The table below lists the ionisation energy, band gap and electron affinity of 11 single layers, all calculated with optB88-vdW in SIESTA 5.4.2. The atomic positions and cell shapes are relaxed beforehand with rev-vdW-DF2.

```
crystal    ionisation energy (eV)  band gap (eV)  electron affinity (eV)
BN                            6.1           4.69                     1.4
ScHO2                         5.5           4.49                     1.0
Pb3SO6                        6.1           2.74                     3.3
SnPbCl2O2                     7.1           2.07                     5.1
CrCl3                         6.8           1.84                     5.0
Ge2SeS                        4.8           1.42                     3.4
Ge4Se3S                       4.8           1.34                     3.4
Sc2Ge2S5                      6.2           1.13                     5.1
BAs                           5.1           0.94                     4.1
Sb2Se3                        5.5           0.92                     4.5
LiAgReI6                      5.7           0.35                     5.4
```

LiAgReI6 has the largest electron affinity in the table, 5.4 eV, while ScHO2 has the smallest, 1.0 eV. Crystals with a larger electron affinity mostly have a smaller band gap. Compare SnPbCl2O2 with BAs. The electron affinity is larger for SnPbCl2O2, 5.1 eV against 4.1 eV, and still the band gap of SnPbCl2O2 is larger: 2.07 eV against 0.94 eV. CrCl3 likewise defies the tendency when set against Ge4Se3S. Its electron affinity reaches 5.0 eV, while Ge4Se3S stops at 3.4 eV. Yet the band gap of CrCl3, 1.84 eV, is larger than that of Ge4Se3S, 1.34 eV.